The table lists the degree of spin polarisation near the Fermi level and density of states near the Fermi level of 11 crystals that contain oxygen, calculated with LDA in SIESTA. These calculations use structures previously relaxed with PBE. The mean atomic mass is not a calculated result but follows from the formula.

```
crystal    structure  degree of spin polarisation (%)  mean atomic mass (u)  DOS within 0.2 eV of the Fermi level (states/eV per atom)
LiTiC2O6         R32                              100                    17                                                       0.33
Ca2TiCrO6     P4/mmm                               90                    28                                                       0.31
VO2         P4_2/mnm                               79                    28                                                       0.56
Fe2NiNO         I4mm                               54                    40                                                       0.89
NbCrS2O2        Cmmm                               44                    40                                                       0.42
MoO2        P4_2/mnm                               28                    43                                                       0.85
Li2IrWO6         R-3                               41                    49                                                       0.55
BaSrRu2O6     P4/mmm                               11                    52                                                       0.67
MgOsO3           R-3                                1                    53                                                       0.76
BaRu2PbO6       Imm2                                3                    64                                                       0.68
NbRuPb2O6     P4/mmm                               22                    70                                                       0.37
```

In most cases, the crystals with the higher mean atomic mass have the lower degree of spin polarisation near the Fermi level. Exceptions exist. For NbRuPb2O6, the mean atomic mass is 70 u and the degree of spin polarisation near the Fermi level 22 %, for MgOsO3 they are 53 u and 1 %, so the mean atomic mass of NbRuPb2O6 is higher while its degree of spin polarisation near the Fermi level is higher. At 100 %, the degree of spin polarisation near the Fermi level of LiTiC2O6 is the highest in the table. At 1 %, that of MgOsO3 is the lowest.